The table holds 9 crystals that contain sodium. It lists their Debye temperature, elastic constant C12 and Poisson's ratio. UPET 0.3.1 was used to compute these with PET-OMat-S+D3(BJ).

```
crystal,structure,elastic Debye temperature (K),C12 (GPa),Poisson's ratio
CsNaPb2Cl6,P4/mmm,168.96,7,0.2859
Cs2NaInCl6,Fm-3m,208.02,12,0.2514
Cs2NaScCl6,Fm-3m,225.07,12,0.2514
Cs2NaAlCl6,Fm-3m,231.22,15,0.2538
NaBeBi,P6_3/mmc,258.25,42,0.1784
Na2PdC2,P-3m1,320.73,22,0.3082
NaLi5Sb2,P3m1,327.60,14,0.1879
Na2S,antifluorite,350.55,23,0.2871
NaLaMgMoO6,F-43m,422.99,88,0.3630
```

The Debye temperature ranges from 168.96 K to 422.99 K. The low end is CsNaPb2Cl6. The high end is NaLaMgMoO6. Crystals with a higher Debye temperature mostly have a higher elastic constant C12 as well. This is a tendency, not a strict rule. Compare NaLi5Sb2 with NaBeBi. The Debye temperature is higher for NaLi5Sb2, at 327.60 K against 258.25 K. The elastic constant C12 of NaLi5Sb2, 14 GPa, is nevertheless lower than that of NaBeBi, 42 GPa. The mean Debye temperature is 208.32 K for the 4 crystals that contain chlorine. It is 336.02 K for the others.